In the table, 8 crystals that contain lithium are listed together with their band gaps, obtained from LDA calculations performed in FLEUR. All structures were relaxed beforehand with r2SCAN, and these geometries were kept for the present calculations. Mean atomic masses were derived from the formulas and are not outputs of the calculations.

| crystal | band gap (eV) | mean atomic mass (u) |
|---|---|---|
| LiPt2Sn (P6_3/mmc) | 0.00 | 128.95 |
| LiAu2F4 (spinel) | 0.00 | 68.12 |
| LiAlAg2 (Heusler) | 0.00 | 62.42 |
| LiInAuSn (F-43m) | 0.00 | 109.36 |
| LiSbSe2 (Pmmn) | 0.25 | 71.66 |
| LiBC (P6_3/mmc) | 0.78 | 9.92 |
| Li6SbAs (P4/mmm) | 0.81 | 29.79 |
| Li3N (P6_3/mmc) | 1.21 | 8.71 |

In general, the band gap is smaller where the mean atomic mass is higher. Compare LiSbSe2 and LiAlAg2: the mean atomic mass is higher for LiSbSe2 (71.66 u against 62.42 u), whereas the band gap of LiSbSe2 is larger (0.25 eV against 0.00 eV). This does not follow the tendency.